## Band gaps for a set of crystals of space group P2_1/c that contain oxygen

Listed are 10 crystals of space group P2_1/c that contain oxygen together with their band gaps. The values were calculated in VASP 6.6.1 with PBE. The mean atomic mass in the table is not a result of the calculations but follows directly from the chemical formula.

```
crystal    mean atomic mass (u)  band gap (eV)
Mg3P2O8                    20.2          5.129
Mg3N2O8                    17.6          5.104
CaBHO3                     16.6          4.958
Mg3As2O8                   27.0          3.664
Gd2LuScO6                  63.0          3.245
NbNO                       41.0          1.647
TaRuO4                     57.7          0.000
TiTaO4                     48.8          0.000
RhRuO4                     44.7          0.000
Ag3O4                      55.4          0.000
```

The band gap and the mean atomic mass tend to move in opposite directions: where the band gap is larger, the mean atomic mass is mostly lower. The tendency does not hold for Gd2LuScO6 and RhRuO4. With a band gap of 3.245 eV, Gd2LuScO6 exceeds RhRuO4 (0.000 eV) in this respect, but its mean atomic mass of 63.0 u is higher than that of RhRuO4, which is 44.7 u. No steady trend in the band gap is found through the series Mg3N2O8 5.104 eV, Mg3P2O8 5.129 eV, Mg3As2O8 3.664 eV, in which one element descends its group. Separating the 3 crystals that contain magnesium from the others gives mean band gap values of 4.632 eV and 1.407 eV respectively.

Band gaps from PBE usually underestimate the measured values.